### Comparing hydrogen interstitials by defect formation energy, maximum shift of a host atom and density of states near the Fermi level

This page gives calculated defect formation energy, maximum shift of a host atom and density of states near the Fermi level for 7 hydrogen interstitials. The calculations were done in the unnamed plane-wave code at the r2SCAN level.

| crystal | crystal structure | defect | defect formation energy (eV) | max. shift of a host atom (Å) | DOS within 0.4 eV of the Fermi level (states/eV per atom) |
|---|---|---|---|---|---|
| RuB2 | Pmmn | H interstitial, cell of 25 atoms | 1.7 | 0.031 | 0.27 |
| Ni | R-3m | H interstitial, cell of 28 atoms | 0.2 | 0.035 | 1.16 |
| Os | hcp | H interstitial, cell of 37 atoms | 0.9 | 0.037 | 0.54 |
| W2B | I4/mcm | H interstitial, −2% biaxial strain in the (001) plane, cell of 25 atoms | 0.9 | 0.048 | 0.48 |
| TaV2 | cubic Laves | H interstitial, cell of 25 atoms | −0.8 | 0.064 | 1.23 |
| TiMo7N8 | P3m1 | H interstitial, cell of 33 atoms | 1.9 | 0.112 | 0.40 |
| CaTl | CsCl type | H interstitial, cell of 33 atoms | 0.3 | 0.286 | 0.44 |

On the whole, the defect formation energy and the density of states near the Fermi level move in opposite directions: a higher defect formation energy tends to come with a lower density of states near the Fermi level. The H interstitial in Os and the H interstitial in CaTl do not follow this. The defect formation energy of the H interstitial in Os is higher (0.9 eV versus 0.3 eV), but its density of states near the Fermi level of 0.54 states/eV per atom is higher than the 0.44 states/eV per atom of the H interstitial in CaTl. Of all crystals in the table, the H interstitial in TiMo7N8 has the highest defect formation energy (1.9 eV) and the H interstitial in TaV2 the lowest defect formation energy (−0.8 eV).

These are neutral defects, with energies given for exchange of atoms with the pure elements.